Table of density of states near the Fermi level, distance to the site's neighbours and substitution energy for point defects in crystals that contain molybdenum

The following data cover 13 point defects in crystals that contain molybdenum. For each, the table gives the density of states near the Fermi level, distance to the site's neighbours and substitution energy, calculated with PBEsol in Quantum ESPRESSO.

```
crystal    crystal structure                      defect  DOS within 0.4 eV of the Fermi level (states/eV per atom)  mean distance to neighbours (Å)  substitution energy (eV)
HfMoC                   P31m  Si-doped, cell of 27 atoms                                                      0.580                             2.61                       2.6
NbCrMo2N4              P-6m2  In-doped, cell of 32 atoms                                                      0.363                             2.22                       3.6
TiMo7                   Cmmm  Nb-doped, cell of 32 atoms                                                      0.540                             2.72                       0.3
NbMoN2                 P-6m2  Sn-doped, cell of 36 atoms                                                      0.391                             2.35                       2.8
WMo3N4                  Fmm2   O-doped, cell of 24 atoms                                                      0.534                             2.26                      −0.1
TiMoSi4                 F222   W-doped, cell of 36 atoms                                                      0.368                             2.65                       0.5
WMoN2               P6_3/mmc  Ti-doped, cell of 32 atoms                                                      0.328                             2.12                      −3.6
TiMoCN                  P3m1  In-doped, cell of 36 atoms                                                      0.511                             2.30                       2.7
NbMoCN                  P3m1   O-doped, cell of 36 atoms                                                      0.305                             2.24                      −3.0
TaW2MoN4               P-3m1  Nb-doped, cell of 32 atoms                                                      0.418                             2.22                      −0.2
TaMo               CsCl type  Zr-doped, cell of 32 atoms                                                      0.721                             2.80                       0.6
W3Mo4                    R3m  Ta-doped, cell of 28 atoms                                                      0.538                             2.74                      −0.5
AlGaMo6                 Pm-3  Zn-doped, cell of 32 atoms                                                      0.427                             2.74                       0.8
```

Of the crystals listed, Zr-doped TaMo has the largest distance to the site's neighbours, at 2.80 Å, and Ti-doped WMoN2 has the smallest distance to the site's neighbours, at 2.12 Å. As a rule, crystals with a higher density of states near the Fermi level also have a larger distance to the site's neighbours, though the tendency is not strict. One exception is O-doped WMo3N4. Its density of states near the Fermi level is higher than that of W-doped TiMoSi4 (0.534 states/eV per atom against 0.368 states/eV per atom), yet its distance to the site's neighbours is smaller (2.26 Å against 2.65 Å). Comparing Si-doped HfMoC with Zn-doped AlGaMo6 gives one more exception: Si-doped HfMoC has a higher density of states near the Fermi level, 0.580 states/eV per atom against 0.427 states/eV per atom, yet a smaller distance to the site's neighbours, 2.61 Å against 2.74 Å. The defects are neutral, and their energies are for atoms exchanged with the pure elements.